Table of formation energy and mean nearest-neighbour distance for crystals that contain oxygen

Here you find 13 crystals that contain oxygen with their formation energy and mean nearest-neighbour distance, each calculated with revPBE in SIESTA.

```
crystal                    formation energy (eV/atom)  mean nearest-neighbour distance (Å)
InAg3O2 (Pmma)                                 -0.163                               2.1579
BiFeO3 (cubic perovskite)                      -0.986                               2.1190
WMoO6 (P4mm)                                   -2.051                               1.8221
HfGeO4 (P6_3mc)                                -2.273                               1.8023
Ba2VSbO6 (Pm)                                  -2.280                               2.0440
LiNbO3 (R-3c)                                  -2.475                               2.0124
Na2TaNbO6 (P4/mmm)                             -2.490                               2.1640
SiO2 (I-42d)                                   -2.493                               1.6447
Ba2TiSnO6 (P4/mmm)                             -2.639                               2.2061
Ta3NbO10 (Pm)                                  -2.772                               1.9460
LuAlO3 (P6_3/mmc)                              -3.098                               1.9553
SrTiO3 (cubic perovskite)                      -3.136                               2.1453
Sr2HfTiO6 (P4/mmm)                             -3.208                               2.1626
```

InAg3O2 has the highest formation energy in the table, -0.163 eV/atom, and Sr2HfTiO6 has the lowest, -3.208 eV/atom. The mean nearest-neighbour distance and the formation energy show no clear relation in this table. The results do not show whether all of these crystals can be made. Some are known only from calculations.